# Table of maximum atomic spin moment, work function, density of states near the Fermi level and surface energy: films that contain cobalt

This memo covers 6 films that contain cobalt. Their maximum atomic spin moment, work function, density of states near the Fermi level and surface energy were calculated with Quantum ESPRESSO using PBEsol, and the results are tabulated below.

| crystal | crystal structure | film | max. spin moment of an atom (μB) | work function (eV) | DOS within 0.2 eV of the Fermi level (states/eV per atom) | surface energy (J/m²) |
|---|---|---|---|---|---|---|
| Co5Pt(001) | P2/m | 12.2 Å | 1.932 | 5.20 | 1.075 | 2.703 |
| Co2Ni(110) | I4/mmm | 5.2 Å | 1.942 | 4.93 | 1.486 | 2.904 |
| CoRh(001) | C2/m | 8.6 Å | 1.994 | 4.79 | 1.437 | 2.700 |
| Ta2CoMo(110) | Heusler | 6.6 Å | 0.912 | 4.72 | 1.006 | 2.803 |
| FeCo5(11-20) | P-6m2 | 7.4 Å | 2.866 | 4.40 | 0.925 | 2.809 |
| MnCoAs(100) | Pmm2 | 5.3 Å | 3.415 | 4.34 | 0.834 | 1.554 |

For maximum atomic spin moment, the extremes are MnCoAs(100) at 3.415 μB and Ta2CoMo(110) at 0.912 μB, the former being the largest and the latter the smallest in the table. There is a general tendency for the work function to be smaller where the maximum atomic spin moment is larger. This does not hold for every pair. Co2Ni(110) has the larger maximum atomic spin moment (1.942 μB against 0.912 μB for Ta2CoMo(110)), yet its work function is larger: 4.93 eV against 4.72 eV.